# Crystals of three elements: basal-plane thermal expansion coefficient at 300 K and isotopically pure lattice thermal conductivity at 300 K

For 13 crystals of three elements, the basal-plane thermal expansion coefficient at 300 K and isotopically pure lattice thermal conductivity at 300 K were computed at the PBEsol level with Quantum ESPRESSO. The table gives the results.

<table>
<tr><th>crystal</th><th>basal-plane thermal expansion coefficient at 300 K (×10⁻⁶/K)</th><th>lattice thermal conductivity at 300 K, single isotopes (W/(m K))</th></tr>
<tr><td>InBN2 (P-4m2)</td><td>7.3</td><td>38.41</td></tr>
<tr><td>KLiTe (P4/nmm)</td><td>29.0</td><td>2.36</td></tr>
<tr><td>La2SO2 (P-3m1)</td><td>8.5</td><td>11.44</td></tr>
<tr><td>Sc2GaN3 (P-3m1)</td><td>8.7</td><td>11.11</td></tr>
<tr><td>InAgO2 (R-3m)</td><td>8.6</td><td>17.65</td></tr>
<tr><td>Al2GaN3 (P-3m1)</td><td>8.1</td><td>20.37</td></tr>
<tr><td>CuScO2 (R-3m)</td><td>5.6</td><td>14.32</td></tr>
<tr><td>LiNbO2 (P6_3/mmc)</td><td>7.7</td><td>21.82</td></tr>
<tr><td>AlInP2 (P3m1)</td><td>3.4</td><td>36.47</td></tr>
<tr><td>GaAlP2 (P3m1)</td><td>3.7</td><td>50.32</td></tr>
<tr><td>BaClF (P4/nmm)</td><td>26.0</td><td>2.73</td></tr>
<tr><td>SrClF (P4/nmm)</td><td>26.1</td><td>3.00</td></tr>
<tr><td>GaCuO2 (P6_3/mmc)</td><td>9.3</td><td>27.02</td></tr>
</table>

As the isotopically pure lattice thermal conductivity at 300 K grows, the basal-plane thermal expansion coefficient at 300 K tends to fall, though not in every case. Compare GaCuO2 and CuScO2: the isotopically pure lattice thermal conductivity at 300 K is 27.02 W/(m K) for GaCuO2 and 14.32 W/(m K) for CuScO2, while the basal-plane thermal expansion coefficient at 300 K is 9.3 ×10⁻⁶/K and 5.6 ×10⁻⁶/K. Against the tendency, the basal-plane thermal expansion coefficient at 300 K of GaCuO2 is larger. The 3 crystals that contain aluminium have a mean isotopically pure lattice thermal conductivity at 300 K of 35.72 W/(m K), the others one of 14.99 W/(m K).